The table below covers 9 films with (110) faces that contain platinum. For each one it gives the density of states near the Fermi level and work function as I computed them with PBEsol in Quantum ESPRESSO 7.5.

```
crystal        crystal structure                    film  DOS within 0.2 eV of the Fermi level (states/eV per atom)  work function (eV)
NiPtSi2(110)                P4mm                   6.9 Å                                                      0.274                 5.0
NiPtSiGe(110)             Pmc2_1                   9.1 Å                                                      0.372                 4.8
In2Pt(110)          antifluorite                   6.8 Å                                                      0.654                 4.5
AlNi2Pt(110)                   –  8 Å, Pt at the surface                                                      0.800                 5.2
Ti2AuPt(110)              P4/mmm                   6.0 Å                                                      1.023                 4.3
CoPt(110)                 P4/mmm                   9.4 Å                                                      1.405                 5.2
NiCu2Pt(110)                Pmm2                   4.2 Å                                                      1.427                 5.3
CoNi2Pt3(110)             P4/mmm                   3.8 Å                                                      1.463                 5.5
NiPtRu2(110)                Pmmm                   6.5 Å                                                      1.486                 5.3
```

As a rough trend, the entries with a larger work function also have a higher density of states near the Fermi level. I'd point to NiPtSi2(110) and Ti2AuPt(110) as one exception. The work function is 5.0 eV for NiPtSi2(110) and 4.3 eV for Ti2AuPt(110), while the density of states near the Fermi level is 0.274 states/eV per atom for NiPtSi2(110) and 1.023 states/eV per atom for Ti2AuPt(110), so the density of states near the Fermi level of NiPtSi2(110) is lower despite its larger work function.